A table of band gaps for crystals that contain lithium

For 15 crystals that contain lithium, the band gaps were calculated with PBEsol. The calculations were done in GPAW with local orbitals. The table shows the results. The crystal structures had been relaxed with PBE before these calculations. The mean atomic mass is not a calculated result. It follows directly from the chemical formula.

| crystal | structure | mean atomic mass (u) | band gap (eV) |
|---|---|---|---|
| LiAu2Sb2 | I4/mmm | 129 | 0.00 |
| LiAu2As2 | I4/mmm | 110 | 0.00 |
| LiAu2P2 | I4/mmm | 93 | 0.00 |
| NaLiTa2O6 | Cmmm | 49 | 2.05 |
| NaLiNbSbS6 | R3 | 44 | 0.49 |
| LiNbS2 | P6_3/mmc | 41 | 0.69 |
| NaLiNbVS6 | R3 | 37 | 0.65 |
| NaLiNbPS6 | R3 | 35 | 0.70 |
| NaLiZrMoO6 | R3 | 31 | 2.28 |
| NaLiNb2O6 | Cmmm | 31 | 1.42 |
| LiGaAs2O7 | C2 | 31 | 2.39 |
| Li2ZrMoO6 | R3 | 30 | 2.41 |
| LiFeAs2O7 | C2 | 30 | 0.54 |
| LiScAs2O7 | C2 | 29 | 3.38 |
| Li3VO4 | Pmn2_1 | 17 | 3.81 |

Of the crystals in the table, 8 contain oxygen. Their mean band gap is 2.29 eV. The mean band gap of all others is 0.36 eV. In most cases, a larger band gap goes with a lower mean atomic mass. The trend does not hold for NaLiTa2O6 and LiFeAs2O7. NaLiTa2O6 has a band gap of 2.05 eV, while LiFeAs2O7 has 0.54 eV. However, NaLiTa2O6 has a mean atomic mass of 49 u, which is higher than the 30 u of LiFeAs2O7. Calculations of this kind do not show whether all of these crystals can be made. Some of them exist only on paper.